## Table of elastic constant C11 and elastic constant C44 for crystals of space group P-3m1

For 6 crystals of space group P-3m1, the elastic constant C11 and elastic constant C44 given here were calculated with EAM, using LAMMPS.

| crystal | C11 (GPa) | C44 (GPa) |
|---|---|---|
| FePt5 | 378 | 58.2 |
| Fe3Co2Pt | 377 | 69.0 |
| Fe3Co2Pd | 305 | 54.1 |
| Fe3Co2Ni | 294 | 52.9 |
| Co3Ni2Ag | 223 | 36.1 |
| Cu5Pt | 210 | 37.6 |

In general, the elastic constant C44 tends to be higher where the elastic constant C11 is higher, though not in every case. FePt5 goes against this trend. Its elastic constant C11 is higher than that of Fe3Co2Pt, 378 GPa against 377 GPa. Yet its elastic constant C44 is lower, 58.2 GPa against 69.0 GPa. FePt5 shows the highest elastic constant C11 in the table (378 GPa), while the lowest belongs to Cu5Pt (210 GPa).